## Crystals of three elements: maximum zone-centre phonon frequency without LO shift, shear modulus and volume per atom

The table below covers 16 crystals of three elements. The maximum zone-centre phonon frequency without LO shift, shear modulus and volume per atom in it were calculated with MACE-MPA-0, using MACE 0.3.16.

| crystal | structure | max. phonon at Γ, no LO shift (cm⁻¹) | shear modulus (GPa) | volume per atom (Å³) |
|---|---|---|---|---|
| ZrHfC2 | P4/mmm | 575 | 195.9 | 12.9 |
| FeCoB2 | Pmn2_1 | 709 | 156.3 | 7.7 |
| NiAgRu6 | P-6m2 | 232 | 110.9 | 13.8 |
| ZrTa3Si4 | Cmc2_1 | 441 | 95.5 | 15.7 |
| FeNi6Pt | P4/mmm | 249 | 93.8 | 11.7 |
| Fe2Ni3Pt | P4/mmm | 243 | 78.7 | 12.2 |
| PdPtSi2 | Pmn2_1 | 349 | 64.8 | 15.0 |
| MgCdO2 | Pmmn | 483 | 62.4 | 11.7 |
| Zn6CuO7 | Imm2 | 500 | 33.8 | 12.4 |
| Ni3AuSn2 | P-3m1 | 187 | 31.4 | 15.2 |
| Ge3SnTe4 | C2/m | 154 | 27.5 | 28.4 |
| Ti2AgPd | Pmm2 | 213 | 24.0 | 16.3 |
| Al2Cu3Ag3 | R-3m | 234 | 23.5 | 14.9 |
| GaInAs2 | R3m | 238 | 22.9 | 26.8 |
| Ge5Sn3C2 | Imm2 | 424 | 20.7 | 21.3 |
| AuPd2Sn | P-6m2 | 179 | 16.4 | 18.5 |

For shear modulus, the two ends are ZrHfC2 at 195.9 GPa and AuPd2Sn at 16.4 GPa. A crystal with a larger volume per atom here usually has a lower shear modulus, though it isn't a strict rule. If you compare ZrTa3Si4 with Zn6CuO7, it goes against the trend. ZrTa3Si4 has the larger volume per atom (15.7 Å³ against 12.4 Å³), and still its shear modulus (95.5 GPa) is higher than that of Zn6CuO7 (33.8 GPa).